# Computed values: minimum optical phonon frequency, density and maximum zone-centre phonon frequency without LO shift of crystals of space group P4/nmm that contain phosphorus

The table lists the minimum optical phonon frequency, density and maximum zone-centre phonon frequency without LO shift of 9 crystals of space group P4/nmm that contain phosphorus. All values were calculated with MACE-MPA-0 in MACE.

```
crystal  min. optical phonon at Γ (cm⁻¹)  density (g/cm³)  max. phonon at Γ, no LO shift (cm⁻¹)
LaCoPS                             84.62             5.93                                322.82
CaGeBP                             44.39             3.45                                609.85
WPO5                              -59.52             5.77                               1042.53
TiPtSiP                           -80.91             8.38                                284.60
LaFePS                             86.37             5.97                                353.28
ZrPtSiP                           -71.37             8.81                                266.30
ThP2                             -259.05             7.54                                286.49
LaCuPS                             66.03             5.66                                304.84
VMnP                              116.89             6.43                                360.14
```

The density tends to fall as the maximum zone-centre phonon frequency without LO shift rises. It is mostly lower where the maximum zone-centre phonon frequency without LO shift is higher. Check VMnP and LaCuPS for yourself. VMnP has the higher maximum zone-centre phonon frequency without LO shift (360.14 cm⁻¹, against 304.84 cm⁻¹ for LaCuPS), yet its density (6.43 g/cm³) is higher than that of LaCuPS (5.66 g/cm³). WPO5 has the highest maximum zone-centre phonon frequency without LO shift in the table, at 1042.53 cm⁻¹. ZrPtSiP has the lowest, at 266.30 cm⁻¹. The phonon table lists imaginary frequencies as negative numbers. Any such value means the structure is not stable in this arrangement.